We calculated the elastic constant C12, maximum zone-centre phonon frequency without LO shift and elastic constant C13 of 14 crystals of three elements with PET-OMat-S, using UPET. The results are collected in the table.

```
crystal            C12 (GPa)  max. phonon at Γ, no LO shift (cm⁻¹)  C13 (GPa)
Al5B2N7 (R3m)          190.5                                  1117       90.0
ZrCr2N3 (P-3m1)         95.9                                   566      100.5
HfMnP (P4/nmm)         172.8                                   369      104.1
NiPtSi (P6_3/mmc)      197.5                                   369      184.6
AlCuPt (P3m1)          110.0                                   333      108.8
Zn5Te4S (I4/mmm)        31.5                                   284       20.0
TaAlGa2 (I-4m2)        127.5                                   283       59.4
Ni2CuIr3 (P3m1)        175.1                                   264      153.0
Co2NiPt3 (P-3m1)       177.1                                   211      104.7
MnFeTe2 (P-3m1)         17.7                                   202       36.1
MgCuBi (P4/nmm)         26.6                                   196       37.8
La2In8Co (P4/mmm)       32.7                                   167       38.0
AgAuSn2 (P3m1)          61.7                                   165       45.0
ZnIn3Pt2 (R3m)          78.1                                   155       75.7
```

Of the crystals in the table, NiPtSi had the highest elastic constant C13 (184.6 GPa) and Zn5Te4S the lowest elastic constant C13 (20.0 GPa). On the whole, the elastic constant C13 tended to be higher where the elastic constant C12 was higher. The trend did not hold for Al5B2N7 and AlCuPt: Al5B2N7 had the higher elastic constant C12 (190.5 GPa, against 110.0 GPa for AlCuPt), but its elastic constant C13, 90.0 GPa, was lower than that of AlCuPt, 108.8 GPa. The 3 crystals that contain nickel had a mean elastic constant C13 of 147.4 GPa, the others one of 65.0 GPa.